For 15 crystals of the Cu3Au type, the lattice parameter a and Fermi velocity given here were computed at the r2SCAN level using GPAW.

| crystal | a (Å) | mean Fermi velocity (×10⁵ m/s) |
|---|---|---|
| GaFe3 | 3.656 | 3.62 |
| V3Cu | 3.738 | 2.34 |
| VRu3 | 3.785 | 4.57 |
| VZn3 | 3.791 | 3.81 |
| CrRh3 | 3.803 | 5.03 |
| V3Pt | 3.823 | 2.75 |
| V3Ag | 3.864 | 2.36 |
| V3Au | 3.867 | 2.63 |
| HfRh3 | 3.929 | 4.61 |
| HfIr3 | 3.945 | 5.07 |
| YGa3 | 4.240 | 8.03 |
| ZrCd3 | 4.379 | 4.20 |
| Mg3Sn | 4.453 | 9.62 |
| MgIn3 | 4.579 | 13.53 |
| Rb3Sr | 6.886 | 5.18 |

A higher Fermi velocity usually goes with a larger lattice parameter a in this table. The trend does not hold for VRu3 and V3Au. Although the Fermi velocity of VRu3 is higher (4.57 ×10⁵ m/s compared with 2.63 ×10⁵ m/s), its lattice parameter a of 3.785 Å is smaller than the 3.867 Å of V3Au. A further exception is GaFe3 compared with V3Ag: the Fermi velocity of GaFe3 is higher (3.62 ×10⁵ m/s against 2.36 ×10⁵ m/s), yet its lattice parameter a is smaller (3.656 Å against 3.864 Å).